**Data on point defects in crystals that contain aluminium: defect formation energy and maximum shift of a host atom**

Listed here are 11 point defects in crystals that contain aluminium with their defect formation energy and maximum shift of a host atom. All values were calculated with PET-OMat-S in UPET.

\begin{tabular}{lrrrr}
\hline
crystal & crystal structure & defect & defect formation energy (eV) & max. shift of a host atom (Å) \\
\hline
Al5GaAs6 & C2/m & As interstitial, cell of 37 atoms & 1.047 & 1.976 \\
CsAlBr4 & Pnma & Br interstitial, cell of 25 atoms & 0.596 & 1.401 \\
Al5SbAs3P & R3m & Sb-on-P antisite, cell of 40 atoms & 0.997 & 0.220 \\
TiAl6W & C2/m & C interstitial, cell of 25 atoms & 1.415 & 0.156 \\
AlInP2 & P-4m2 & P vacancy (next to 4 Al), cell of 31 atoms & 3.823 & 0.102 \\
AlCuPt2 & Pmmm & Al vacancy, +1\% biaxial strain in the (100) plane, cell of 31 atoms & 3.017 & 0.095 \\
La2Al3Si & P-6m2 & Si vacancy, cell of 23 atoms & 2.196 & 0.088 \\
NbAlCo2 & Heusler & Nb-on-Co antisite, cell of 32 atoms & 1.913 & 0.069 \\
AlSb & zinc blende & Al interstitial, cell of 33 atoms & 2.249 & 0.061 \\
SrAl4 & I4/mmm & Sr vacancy, cell of 24 atoms & 2.576 & 0.053 \\
Al3Ni2Cu & Cmmm & Ni-on-Cu antisite, cell of 24 atoms & -0.853 & 0.039 \\
\hline
\end{tabular}

In this set of crystals, the maximum shift of a host atom does not follow the defect formation energy in any clear way. At 1.976 Å, the maximum shift of a host atom of the As interstitial in Al5GaAs6 is the largest in the table, while the Ni-on-Cu antisite in Al3Ni2Cu has the smallest, 0.039 Å. The defects are neutral, and their energies are for atoms exchanged with the pure elements.